Table of mean nearest-neighbour distance and surface energy for films that contain chromium

This table contains 14 films that contain chromium. Their mean nearest-neighbour distance and surface energy were computed with SevenNet-l3i5 in SevenNet.

\begin{tabular}{lrrrr}
\hline
crystal & crystal structure & film & mean nearest-neighbour distance (Å) & surface energy (J/m²) \\
\hline
CrMo3C2N2(11-20) & P-6m2 & 4.2 Å & 2.004 & 2.3 \\
CrSb(11-20) & NiAs type & 4.0 Å & 2.684 & 0.6 \\
CrFeAs2(010) & Pmc2\_1 & 18.1 Å & 2.353 & 1.8 \\
CrNiTe2(010) & Imm2 & 17.1 Å & 2.652 & 0.7 \\
CrCuSe2(11-20) & R3m & 7.4 Å & 2.399 & 0.5 \\
NaCrSe2(11-20) & R-3m & 3.7 Å & 2.552 & 0.4 \\
CrWN2(110) & I4mm & 3.9 Å & 1.916 & 1.6 \\
CrMo3N4(10-10) & P-3m1 & 12.2 Å & 2.099 & 1.8 \\
CrAlMo(110) & I4mm & 4.3 Å & 2.470 & 1.9 \\
CrAgSe2(11-20) & R3m & 5.6 Å & 2.471 & 0.4 \\
Cr2C(10-10) & P-3m1 & 4.9 Å & 1.948 & 3.1 \\
CrP(001) & Pnma & 11.9 Å & 2.286 & 1.9 \\
TiCrC2(11-20) & R-3m & 4.4 Å & 2.014 & 2.8 \\
Nb2CrCN2(001) & Immm & 13.8 Å & 2.081 & 1.9 \\
\hline
\end{tabular}

Nearly equal mean nearest-neighbour distance (2.470 Å for CrAlMo(110), 2.471 Å for CrAgSe2(11-20)) does not imply similar surface energy here, as the values of 1.9 J/m² and 0.4 J/m² show. In most cases, the surface energy is lower where the mean nearest-neighbour distance is larger. One departure is seen for CrAlMo(110), whose mean nearest-neighbour distance of 2.470 Å is larger than the 1.916 Å of CrWN2(110), while its surface energy of 1.9 J/m² is higher than the 1.6 J/m² of CrWN2(110). Crystals that contain selenium, 3 in number, average 0.4 J/m² in surface energy, while the remaining crystals average 1.9 J/m².